Films that contain nitrogen: work function and mean nearest-neighbour distance

For 13 films that contain nitrogen, we calculated work function and mean nearest-neighbour distance with PBEsol, using the unnamed plane-wave code. The results are given in the following table.

```
crystal,crystal structure,film,work function (eV),mean nearest-neighbour distance (Å)
CaPdBN(100),P4/nmm,9.3 Å,3.152,1.821
MoN(11-20),P6_3/mmc,5.7 Å,4.243,2.065
ScInN2(10-10),R-3m,4.7 Å,3.716,2.095
WN2(11-20),P-6m2,7.2 Å,3.941,1.586
Zr3C2N(10-10),P6_322,14.6 Å,3.317,2.240
Ti2N(100),I4_1/amd,6.2 Å,3.246,2.008
TiMoN2(10-10),P-3m1,12.3 Å,3.910,2.039
Ti2CN(001),Pmmn,18.1 Å,3.916,2.083
Hf2AlN(11-20),P6_3/mmc,7.9 Å,3.378,2.305
YSc2In2N5(100),C2/m,9.4 Å,5.096,2.170
GaIn2AsN2(010),Imm2,5.6 Å,4.379,2.133
Nb4CN(010),P2_1/m,4.7 Å,3.535,2.069
V8N(100),P4_2/mnm,17.2 Å,4.757,2.184
```

The mean nearest-neighbour distance ranges from 1.586 Å for WN2(11-20) to 2.305 Å for Hf2AlN(11-20). The mean nearest-neighbour distance does not follow the work function in any evident way for this set of crystals. A similar work function does not imply a similar mean nearest-neighbour distance here. For WN2(11-20) the work function is 3.941 eV and the mean nearest-neighbour distance 1.586 Å, for Ti2CN(001) the work function is 3.916 eV and the mean nearest-neighbour distance 2.083 Å.